**Calculated minimum direct gap and effective hole mass of crystals of space group Cm**

For 13 crystals of space group Cm, the minimum direct gap and effective hole mass were calculated with GLLB-SC using GPAW, and the results are collected in the table below. Before these calculations, all structures had been relaxed with rev-vdW-DF2.

```
crystal      minimum direct gap (eV)  hole mass (mₑ)
Sn2BiSb3Te8                    0.395             0.1
Ge2Sb4Te7Se                    0.438             0.3
Ge2BiSb3Se8                    0.494             0.3
Ge2BiSb3Te8                    0.414             0.3
Al2B3PN4                       1.617             0.4
Ge8Se7S                        1.557             0.5
Ge2BiSb3S8                     0.381             0.8
Mo2SeS3                        1.856             0.8
MgGeSn2O4                      3.605             1.4
CdGeSn2O4                      2.367             1.6
Sn3PbO4                        2.667             1.9
Mg3GeO4                        4.380             2.6
Mo4Te7S                        1.084             3.3
```

Crystals with a larger effective hole mass generally have a larger minimum direct gap as well, although the trend is not without exceptions. Compare Ge2BiSb3S8 with Ge2BiSb3Se8: the former has the larger effective hole mass, at 0.8 mₑ against 0.3 mₑ, but its minimum direct gap of 0.381 eV is smaller than the 0.494 eV of Ge2BiSb3Se8. The comparison of Mo4Te7S with MgGeSn2O4 also runs counter to the trend. With 3.3 mₑ, Mo4Te7S has the larger effective hole mass (the value for MgGeSn2O4 is 1.4 mₑ), but its minimum direct gap of 1.084 eV is smaller than the 3.605 eV obtained for MgGeSn2O4. The mean minimum direct gap is 3.255 eV among the 4 crystals that contain oxygen and 0.915 eV among the rest.